Point defects in crystals that contain selenium: maximum shift of a host atom and outward shift of the neighbours

The table below lists the maximum shift of a host atom and outward shift of the neighbours of 8 point defects in crystals that contain selenium. All values were calculated with PET-OMat-S+D3(BJ) in UPET 0.3.1.

| crystal | crystal structure | defect | max. shift of a host atom (Å) | mean outward shift of neighbours (Å) |
|---|---|---|---|---|
| Sr3Te2Se | P-6m2 | Sr vacancy (next to 3 Se and 3 Te), cell of 23 atoms | 0.497 | 0.09 |
| Ga2SeS | – | S-on-Se antisite, sheet, cell of 36 atoms | 0.039 | −0.03 |
| W3MoSe4S4 | P3m1 | S-on-Se antisite (site 3 of 4), cell of 36 atoms | 0.034 | −0.03 |
| Sb4Te3Se2S | – | Se vacancy (3-fold site), sheet, cell of 19 atoms | 0.155 | −0.04 |
| MgZnSe2 | P3m1 | Se vacancy (next to 1 Mg and 3 Zn), cell of 35 atoms | 0.780 | −0.20 |
| Ga4TeSe2S | P3m1 | Ga-on-Te antisite, cell of 32 atoms | 0.366 | −0.27 |
| Cd3Te2Se | P3m1 | Cd vacancy (next to 4 Te), cell of 23 atoms | 0.431 | −0.28 |
| Al2Se3 | R3 | Se vacancy (site 3 of 4), cell of 39 atoms | 0.336 | −0.31 |

The Sr vacancy in Sr3Te2Se has the largest outward shift of the neighbours in the table (0.09 Å), and the Se vacancy in Al2Se3 the smallest (−0.31 Å). We see no clear trend connecting the outward shift of the neighbours to the maximum shift of a host atom here.